## Band gaps of crystals of space group R3m that contain antimony

I calculated the band gaps of 6 crystals of space group R3m that contain antimony with PBE+D3, using GPAW, and collected the results in the following table. All crystals had first been relaxed with PBEsol, and these structures were then used for the calculations. The column with the mean atomic mass was added from the formulas and was not an output of the calculations.

| crystal | band gap (eV) | mean atomic mass (u) |
|---|---|---|
| Al2SbP | 0.5 | 51.67 |
| B2SbAs | 0.7 | 54.58 |
| GaAlSb2 | 0.4 | 85.06 |
| In2SbP | 0.0 | 95.59 |
| GaInSb2 | 0.0 | 107.02 |
| BiSb3 | 0.0 | 143.56 |

I found that a higher mean atomic mass usually went together with a smaller band gap. The trend was broken by B2SbAs and Al2SbP: although the mean atomic mass of B2SbAs (54.58 u) was higher than that of Al2SbP (51.67 u), its band gap (0.7 eV) was larger than that of Al2SbP (0.5 eV). As a rule, PBE+D3 gives band gaps that are smaller than those measured.